# Results for crystals of space group Fm-3m that contain oxygen: lattice parameter a and elastic constant C12

Using VASP 6.6.1 with PBEsol, we computed the lattice parameter a and elastic constant C12 of 12 crystals of space group Fm-3m that contain oxygen. The table gives the values. The column for mean atomic mass came from the formula alone, not from the calculations.

```
crystal	a (Å)	mean atomic mass (u)	C12 (GPa)
LaYAl2O6	7.45	37.8	127.5
K2TaVO6	7.77	40.6	118.6
Na2TaNbO6	7.89	41.6	74.2
BaSrTi2O6	7.88	41.7	107.6
K2TaNbO6	7.98	44.8	78.1
Sr2HfGeO6	7.88	52.2	107.5
SrGe2PbO6	7.65	53.6	122.1
Rb2TaNbO6	8.05	54.1	84.8
K2TaBiO6	8.16	56.4	53.9
BaGe2PbO6	7.75	58.6	118.4
Cs2TaNbO6	8.20	63.6	96.9
Ba2HgTeO6	8.46	69.9	102.7
```

The highest elastic constant C12 in the table was found for LaYAl2O6, at 127.5 GPa. The lowest elastic constant C12 was that of K2TaBiO6, at 53.9 GPa. There was a general trend in the table for the lattice parameter a to be smaller when the elastic constant C12 was higher. Ba2HgTeO6 and Na2TaNbO6 went against the tendency. The elastic constant C12 was higher for Ba2HgTeO6 (102.7 GPa) than for Na2TaNbO6 (74.2 GPa), while the lattice parameter a of Ba2HgTeO6 (8.46 Å) was larger than that of Na2TaNbO6 (7.89 Å).